## Calculated maximum atomic spin moments of crystals that contain iron

The table below lists the maximum atomic spin moments of 13 crystals that contain iron, as calculated with PBE in SIESTA 5.4.2. All calculations start from structures that had previously been relaxed with PBEsol. The mean atomic mass is given by the composition and is therefore independent of the calculations reported here.

| crystal | max. spin moment of an atom (μB) | mean atomic mass (u) |
|---|---|---|
| Sc2FeBiO6 (R3) | 4.0 | 45.07 |
| Sc2FeBiO6 (Cm) | 3.9 | 45.07 |
| Sc2FeSbO6 (Cm) | 3.9 | 36.35 |
| FeCuS2O8 (C2/m) | 3.9 | 25.96 |
| MnFeNi6 (Cmmm) | 3.3 | 57.87 |
| Sr4Fe3MoO12 (P4/mmm) | 3.3 | 40.30 |
| AlFeBi2O6 (Amm2) | 3.2 | 59.68 |
| FeNi3 (P2/m) | 2.6 | 57.98 |
| Nb2FePt3 (R-3m) | 2.6 | 137.82 |
| RbFe2Bi2 (I4/mmm) | 2.3 | 123.02 |
| FeSb (NiAs type) | 1.3 | 88.80 |
| FeMoB (P-62m) | 1.2 | 54.20 |
| FeOsBi2I2 (P2/m) | 1.0 | 152.97 |

Crystals with a larger maximum atomic spin moment tend to have a lower mean atomic mass, although the relation is not strict. The comparison of Nb2FePt3 with FeMoB runs against this tendency. Although the maximum atomic spin moment of Nb2FePt3 is larger, at 2.6 μB compared with 1.2 μB, its mean atomic mass of 137.82 u is higher than the 54.20 u of FeMoB. A distinction can be drawn between the 6 crystals that contain oxygen, with a mean maximum atomic spin moment of 3.7 μB, and the rest, with 2.0 μB. The values of maximum atomic spin moment are bounded by those of Sc2FeBiO6 (R3) and FeOsBi2I2, at 4.0 μB and 1.0 μB respectively.